### Computed elastic constant C11, elastic constant C33 and shear modulus for crystals of space group I4/mmm

What the table holds is the elastic constant C11, elastic constant C33 and shear modulus of 10 crystals of space group I4/mmm, and every value comes from a MACE-MPA-0 calculation run in MACE.

| crystal | C11 (GPa) | C33 (GPa) | shear modulus (GPa) |
|---|---|---|---|
| CsMn2B2 | 118.30 | 82.9 | 26 |
| ZrNb2CN2 | 445.30 | 553.5 | 58 |
| Ba2PdPbO4 | 172.03 | 86.2 | 33 |
| V7Ni | 259.82 | 275.2 | 51 |
| TaV4C5 | 585.40 | 672.2 | 194 |
| NiRh2 | 419.76 | 316.5 | 112 |
| YGaIn2N4 | 226.27 | 327.0 | 85 |
| TaAl3 | 252.91 | 347.6 | 115 |
| Y2Sc3N5 | 380.18 | 349.4 | 142 |
| Ta8Pd | 273.15 | 263.9 | 52 |

Nothing in the table has a shear modulus above that of TaV4C5, 194 GPa, or below that of CsMn2B2, 26 GPa. On the whole, elastic constant C33 and shear modulus go up together, in the sense that crystals whose elastic constant C33 is higher mostly have a higher shear modulus. Take ZrNb2CN2 and NiRh2, though. The elastic constant C33 of ZrNb2CN2 is higher, 553.5 GPa to 316.5 GPa, but its shear modulus, at 58 GPa, is lower than the 112 GPa of NiRh2.